What follows is a table of minimum direct gap and energy above the bulk for 6 sheets that contain selenium, computed with optB86b-vdW in VASP 6.6.1.

| crystal | form | minimum direct gap (eV) | energy above the bulk (J/m²) |
|---|---|---|---|
| GeSb2Te2Se2 | single layer | 0.37 | 0.4 |
| InBiTeSe2 | single layer | 0.42 | 0.4 |
| Sc2Te2Se | single layer | 0.94 | 0.4 |
| SnSe | 2 layers | 0.95 | 0.6 |
| SiSeS | 2 layers | 1.20 | 0.4 |
| WSe2 | 2 layers | 1.58 | 0.4 |

Knowing the minimum direct gap of a crystal here tells you little about its energy above the bulk.